# Calculated density of states near the Fermi level and volume per atom of crystals of two elements

Here 10 crystals of two elements are set side by side by their density of states near the Fermi level and volume per atom. Every value was computed with vdW-DF-C09 using SIESTA.

\begin{tabular}{lrrr}
\hline
crystal & structure & DOS within 0.2 eV of the Fermi level (states/eV per atom) & volume per atom (Å³) \\
\hline
InCu7 & Fm-3m & 0.23 & 12.59 \\
PdSi & P2\_13 & 0.30 & 14.35 \\
CaNi2 & cubic Laves & 0.90 & 14.66 \\
LiAg & CsCl type & 0.29 & 14.96 \\
Al3Pt2 & P-3m1 & 0.18 & 16.24 \\
InAg7 & Fm-3m & 0.20 & 17.22 \\
CaSi2 & I4\_1/amd & 0.26 & 20.33 \\
CaAl2 & cubic Laves & 0.48 & 20.97 \\
In2Te3 & R-3m & 0.28 & 30.65 \\
BiSe & wurtzite & 0.72 & 30.95 \\
\hline
\end{tabular}

The density of states near the Fermi level spans a range from 0.18 states/eV per atom for Al3Pt2 up to 0.90 states/eV per atom for CaNi2. In this set of crystals, the volume per atom does not appear to depend in any clear way on the density of states near the Fermi level. Averaged over the 3 crystals that contain calcium, the density of states near the Fermi level comes to 0.55 states/eV per atom. The remaining crystals average 0.31 states/eV per atom.